Crystals of space group P6_3/mmc: density, mean nearest-neighbour distance and Fermi velocity

Listed: density, mean nearest-neighbour distance and Fermi velocity of 6 crystals of space group P6_3/mmc, computed with PBEsol in GPAW.

| crystal | density (g/cm³) | mean nearest-neighbour distance (Å) | mean Fermi velocity (×10⁵ m/s) |
|---|---|---|---|
| MnAs | 5.74 | 2.4349 | 3.37 |
| Rh | 12.51 | 2.6828 | 4.15 |
| Sr | 2.78 | 4.1797 | 2.41 |
| Ru | 12.56 | 2.6517 | 5.23 |
| AlSb | 4.43 | 2.6885 | 5.66 |
| Y | 4.80 | 3.5003 | 2.57 |

- Ru has the highest density in the table, at 12.56 g/cm³. Sr has the lowest, at 2.78 g/cm³.
- A tendency is seen: as the mean nearest-neighbour distance rises, the density mostly falls.
- Compare Rh (mean nearest-neighbour distance 2.6828 Å, density 12.51 g/cm³) with MnAs (mean nearest-neighbour distance 2.4349 Å, density 5.74 g/cm³). Rh has the larger mean nearest-neighbour distance, yet the higher density.
- For Rh and AlSb, the mean nearest-neighbour distance is nearly identical (2.6828 Å, 2.6885 Å), while the density is clearly different (12.51 g/cm³, 4.43 g/cm³).